### Crystals of space group Ia-3, calculated volume per atom and density

For 17 crystals of space group Ia-3, we calculated the volume per atom and density with PBE, using VASP. The results are collected in the table below. The column with the mean atomic mass needs no calculation, since the formula fixes it.

```
crystal	volume per atom (Å³)	density (g/cm³)	mean atomic mass (u)
Cu	16.06	6.57	63.5
Na	42.72	0.89	23.0
Pd	20.45	8.64	106.4
P	18.54	2.77	31.0
Ta2N3	11.80	11.37	80.8
Ni	14.08	6.92	58.7
As	25.64	4.85	74.9
Ir	18.51	17.24	192.2
Ca	50.63	1.31	40.1
Re	20.08	15.40	186.2
Cd	32.17	5.80	112.4
Ge	21.99	5.49	72.6
In2O3	13.63	6.76	55.5
Bi	43.02	8.07	209.0
Ru	17.54	9.57	101.1
Ag	25.27	7.09	107.9
Ga	22.42	5.16	69.7
```

The mean atomic mass and the density broadly follow each other in this table: where one is higher, the other is mostly higher. Against the tendency, the density of As is lower than that of In2O3 (4.85 g/cm³ against 6.76 g/cm³), even though As has the higher mean atomic mass (74.9 u against 55.5 u). As ends up less dense than In2O3 despite its heavier atoms. Each atom of As occupies 25.64 Å³, against 13.63 Å³ for In2O3, and because density is mean atomic mass over volume per atom, that difference in volume decides the comparison.